The table lists the elastic constant C44 and density of 9 crystals of space group P3_221, calculated with PBE+D3(BJ) in VASP.

\begin{tabular}{lrr}
\hline
crystal & C44 (GPa) & density (g/cm³) \\
\hline
SnO2 & 1.08 & 5.11 \\
S & 11.79 & 2.23 \\
CdSe & 15.33 & 6.57 \\
HgS & 18.69 & 8.11 \\
HgTe & 19.00 & 8.97 \\
HgSe & 19.32 & 8.95 \\
Se & 37.19 & 5.37 \\
Te & 47.71 & 6.61 \\
SiO2 & 56.52 & 2.63 \\
\hline
\end{tabular}

At 8.97 g/cm³, the density of HgTe is the highest in the table. That of S, 2.23 g/cm³, is the lowest. In this table the density and the elastic constant C44 show no clear relation. In the series HgS 8.11 g/cm³, HgSe 8.95 g/cm³, HgTe 8.97 g/cm³, only one element changes, going down a group, and the density rises at each step.